# Copper-doped crystals that contain nickel: distance to the site's neighbours, substitution energy and change in volume per atom

Table lists 11 copper-doped crystals that contain nickel with distance to the site's neighbours, substitution energy and change in volume per atom, calculated with MACE-MPA-0 in MACE.

| crystal | crystal structure | defect | mean distance to neighbours (Å) | substitution energy (eV) | change in volume (%) |
|---|---|---|---|---|---|
| Co2NiIrSi4 | Pm | Cu-doped, cell of 32 atoms | 2.41 | 1.245 | 0.86 |
| TiNiSi4 | P4/mmm | Cu-doped, cell of 24 atoms | 2.42 | 1.496 | 0.78 |
| NiB | Cmcm | Cu-doped, cell of 24 atoms | 2.20 | 1.163 | 0.74 |
| FeNiB2 | Amm2 | Cu-doped, cell of 24 atoms | 2.19 | 0.942 | 0.58 |
| GaNi | CsCl type | Cu-doped, cell of 32 atoms | 2.56 | 0.768 | 0.57 |
| ScNi2 | cubic Laves | Cu-doped, cell of 24 atoms | 2.45 | 0.362 | 0.52 |
| Ni4Pt4Si5Ge3 | Pm | Cu-doped, cell of 32 atoms | 2.61 | 1.141 | 0.46 |
| Nb4NiSi | P4/mcc | Cu-doped, cell of 24 atoms | 2.63 | 0.873 | 0.43 |
| AlNi | R-3m | Cu-doped, +1.6% biaxial strain in the (0001) plane, cell of 32 atoms | 2.65 | 0.555 | 0.36 |
| Al2Ni3 | P4/mmm | Cu-doped, cell of 40 atoms | 2.64 | 0.338 | 0.28 |
| FeNi | Cmmm | Cu-doped, cell of 36 atoms | 2.53 | 0.141 | 0.05 |

Of all entries, Cu-doped TiNiSi4 has the highest substitution energy and Cu-doped FeNi the lowest (1.496 eV and 0.141 eV). Where the substitution energy is higher, the change in volume per atom is mostly larger too. Cu-doped Ni4Pt4Si5Ge3 vs Cu-doped GaNi: the substitution energy of Cu-doped Ni4Pt4Si5Ge3 is higher (1.141 eV vs 0.768 eV), its change in volume per atom smaller (0.46 % vs 0.57 %). Contrary to the trend. Cu-doped Nb4NiSi against Cu-doped ScNi2 is a further case. The substitution energy of Cu-doped Nb4NiSi is higher (0.873 eV against 0.362 eV), while its change in volume per atom, at 0.43 %, is smaller than the 0.52 % found for Cu-doped ScNi2. Mean substitution energy: 1.189 eV for the 4 crystals that contain silicon, 0.610 eV for the others. The defects are neutral. Their energies refer to atoms exchanged with the pure elements.